In this table you will find 9 films that contain barium. I computed their band gap and ionisation energy with rev-vdW-DF2, running CP2K. I should add that the structures themselves were relaxed earlier with PBEsol, not with the method used for these values.

```
crystal,crystal structure,film,band gap (eV),ionisation energy (eV)
BaCu2PbO3(100),–,"13 Å, Pb at the surface",1.049,4.6
BaSrCu2O3(100),–,"13 Å, Sr at the surface",1.638,4.1
Ba2Cu2O3(100),–,"13 Å, Ba at the surface",1.742,3.7
BaO(001),rock salt,8.4 Å,1.742,3.3
Ba3In2O6(101),I4/mmm,12.4 Å,0.983,4.6
BaCu2S2(100),I4/mmm,7.7 Å,0.424,3.9
BaS2(010),C2/c,9.4 Å,1.704,4.6
BaAl2Te4(100),I422,12.7 Å,1.766,5.4
BaCaCu2O3(100),–,"13 Å, Ca at the surface",1.581,4.3
```

In this set, the band gap and the ionisation energy appear to vary independently of each other. I find the largest band gap for BaAl2Te4(100), at 1.766 eV, and the smallest for BaCu2S2(100), at 0.424 eV.